This table holds calculated band gap, lattice parameter a and formation energy for 6 crystals of space group F-43m that contain oxygen. The calculations used LDA and were run in the unnamed code.

| crystal | band gap (eV) | a (Å) | formation energy (eV/atom) |
|---|---|---|---|
| MgZnAl4O8 | 4.7 | 8.0144 | -3.17 |
| LaAlSnPbO6 | 3.3 | 7.7701 | -2.63 |
| LaHfAlPbO6 | 3.1 | 7.8056 | -3.19 |
| LaZrAlPbO6 | 3.0 | 7.8273 | -3.16 |
| LaTiAlPbO6 | 2.5 | 7.6209 | -3.15 |
| LaNbAlPbO6 | 0.0 | 7.7486 | -2.91 |

In most cases, the crystal with the larger band gap also has the larger lattice parameter a. The tendency does not hold for LaAlSnPbO6 and LaZrAlPbO6. Here LaAlSnPbO6 has the larger band gap, 3.3 eV against 3.0 eV, but a smaller lattice parameter a, 7.7701 Å against 7.8273 Å. The lattice parameter a ranges from 7.6209 Å for LaTiAlPbO6 to 8.0144 Å for MgZnAl4O8. Measured band gaps are usually larger than those from LDA.